Calculations with GPAW at the PBE level have now been completed for 7 crystals of two elements, and the table gives their formation energy and density of states near the Fermi level. As for the mean atomic mass, it is given by the formula rather than computed.

| crystal | formation energy (eV/atom) | DOS within 0.2 eV of the Fermi level (states/eV per atom) | mean atomic mass (u) |
|---|---|---|---|
| W2P (I4_1/amd) | 0.4492 | 1.3 | 133 |
| Cu4Pt (Immm) | -0.0709 | 0.4 | 90 |
| Al2Pt (I4/mmm) | -0.7008 | 0.2 | 83 |
| TaAl3 (P4/mmm) | -0.1063 | 0.4 | 65 |
| AlCu5 (P2/m) | -0.0885 | 0.3 | 57 |
| Ti2Ni (antifluorite) | 0.0415 | 1.8 | 51 |
| NiP2 (Pnnm) | -0.4104 | 0.3 | 40 |

The highest density of states near the Fermi level in the table belongs to Ti2Ni, at 1.8 states/eV per atom, and the lowest to Al2Pt, at 0.2 states/eV per atom. In general, the density of states near the Fermi level is higher where the formation energy is higher, with some exceptions.

The trend does not hold for W2P and Ti2Ni. Although W2P has the higher formation energy (0.4492 eV/atom against 0.0415 eV/atom), its density of states near the Fermi level is lower: 1.3 states/eV per atom against 1.8 states/eV per atom. Of the crystals listed, 3 contain aluminium. Their mean density of states near the Fermi level is 0.3 states/eV per atom, while the remaining ones average 1.0 states/eV per atom.